Computed lattice parameter a and minimum optical phonon frequency in crystals of space group Pmm2

The following 7 crystals of space group Pmm2 are listed with their lattice parameter a and minimum optical phonon frequency, as calculated with LDA in the program CP2K 2026.2.

```
crystal,a (Å),min. optical phonon at Γ (cm⁻¹)
BAsC2,2.8973,359
GaInSbN,3.2733,84
In2BrClO2,3.5632,51
SiGe7,3.9364,77
GaInSbP,4.1570,48
GaInBiP,4.1930,32
GaInSbAs,4.2544,47
```

Crystals with a larger lattice parameter a tend to have a lower minimum optical phonon frequency. SiGe7 and In2BrClO2 go against this tendency. The lattice parameter a of SiGe7 is larger (3.9364 Å against 3.5632 Å), while its minimum optical phonon frequency is higher: 77 cm⁻¹ against 51 cm⁻¹. Of the crystals in the table, BAsC2 has the highest minimum optical phonon frequency at 359 cm⁻¹, and GaInBiP has the lowest, at 32 cm⁻¹. The series GaInSbN 84 cm⁻¹, GaInSbP 48 cm⁻¹, GaInSbAs 47 cm⁻¹ differs only in one element, taken from successive rows of the same group. The minimum optical phonon frequency falls with each step. Grouping the table shows a mean minimum optical phonon frequency of 53 cm⁻¹ among the 4 crystals that contain gallium and of 162 cm⁻¹ among the remainder.